### The maximum gap near the Fermi level and maximum atomic spin moment of silicon vacancies

With PBE in SIESTA, the maximum gap near the Fermi level and maximum atomic spin moment were calculated for 10 silicon vacancies. The results are listed in the table. Relaxation of the structures was done beforehand, with PBEsol.

| crystal | crystal structure | defect | max. gap near the Fermi level (eV) | max. spin moment of an atom (μB) |
|---|---|---|---|---|
| Ge2SiN4 | P2_1/m | Si vacancy, cell of 27 atoms | 2.1 | 0.90 |
| Si3Ge3N8 | Pm | Si vacancy (site 3 of 3), cell of 27 atoms | 2.5 | 0.86 |
| Si3GeO8 | P-4 | Si vacancy (site 2 of 2), cell of 23 atoms | 3.6 | 0.83 |
| Si3N4 | P6_3/m | Si vacancy, cell of 27 atoms | 3.4 | 0.82 |
| SiO2 | C2 | Si vacancy (site 1 of 2), cell of 35 atoms | 3.4 | 0.68 |
| SnSiO4 | P-42_1m | Si vacancy, cell of 23 atoms | 2.0 | 0.59 |
| Si2GeN4 | Cc | Si vacancy (site 1 of 2), cell of 27 atoms | 2.3 | 0.58 |
| Si5CN8 | I-4 | Si vacancy (site 2 of 2), cell of 55 atoms | 1.5 | 0.54 |
| HfSiO4 | Cmmm | Si vacancy, cell of 23 atoms | 2.6 | 0.52 |
| ZnCdSi2O6 | R3 | Si vacancy (site 2 of 2), cell of 39 atoms | 2.6 | 0.48 |

The maximum gap near the Fermi level ranges from 1.5 eV for the Si vacancy in Si5CN8 to 3.6 eV for the Si vacancy in Si3GeO8. In this table, no clear relation is seen between maximum gap near the Fermi level and maximum atomic spin moment.